Values of formation energies in a set of crystals that contain arsenic

The table lists the formation energies of 10 crystals that contain arsenic, calculated with PBEsol in Quantum ESPRESSO. The listed mean atomic mass derives from composition alone, not from the calculations.

| crystal | structure | formation energy (eV/atom) | mean atomic mass (u) |
|---|---|---|---|
| Sr3As2 | Immm | -1.0220 | 82.54 |
| Al6InAs2N5 | Imm2 | -0.7885 | 35.47 |
| CaZnAsI | Pmm2 | -0.7182 | 76.82 |
| Al5As2P2N | R3m | -0.4666 | 36.07 |
| Al2In2AsN3 | Cm | -0.4372 | 50.07 |
| K4ZnAs2 | R-3m | -0.4213 | 53.09 |
| Al3SbAsP | C222_1 | -0.3390 | 51.43 |
| AlGa3As2N2 | Cmm2 | -0.2569 | 51.75 |
| InSbAsP | Pmm2 | -0.0012 | 85.62 |
| Cd4Ge4As3P5 | Cm | 0.0466 | 69.99 |

Within these crystals, the mean atomic mass gives little guide to the formation energy. A mean formation energy of -0.1900 eV/atom holds for the 4 crystals that contain phosphorus, compared with -0.6073 eV/atom for the remaining ones.